VASP calculations with PBEsol gave the band gaps of the 8 crystals that contain gallium in the table. All crystal structures had been relaxed with PBE before these calculations. The mean atomic mass is given by the formula rather than calculated.

| crystal | band gap (eV) | mean atomic mass (u) |
|---|---|---|
| GaInO3 (R3c) | 1.398 | 46.51 |
| GaIn5N6 (Pmm2) | 0.000 | 60.66 |
| AlGa3O6 (R3) | 2.973 | 33.21 |
| ZnGa2S4 (I-4) | 2.078 | 47.58 |
| Ga4P3N (P3m1) | 0.000 | 48.23 |
| NbV5Ga2 (P-4m2) | 0.000 | 60.88 |
| GaInP2 (C2/m) | 0.000 | 61.62 |
| AlGaInP3 (Cm) | 1.387 | 50.74 |

A higher mean atomic mass generally goes with a smaller band gap here, though not in every case. Not every pair fits. Although the mean atomic mass of ZnGa2S4 is higher than that of GaInO3 (47.58 u, 46.51 u), its band gap, 2.078 eV, is larger than the 1.398 eV of GaInO3. With almost equal mean atomic masses, 47.58 u for ZnGa2S4 and 48.23 u for Ga4P3N, the two crystals still differ clearly in band gap: 2.078 eV against 0.000 eV.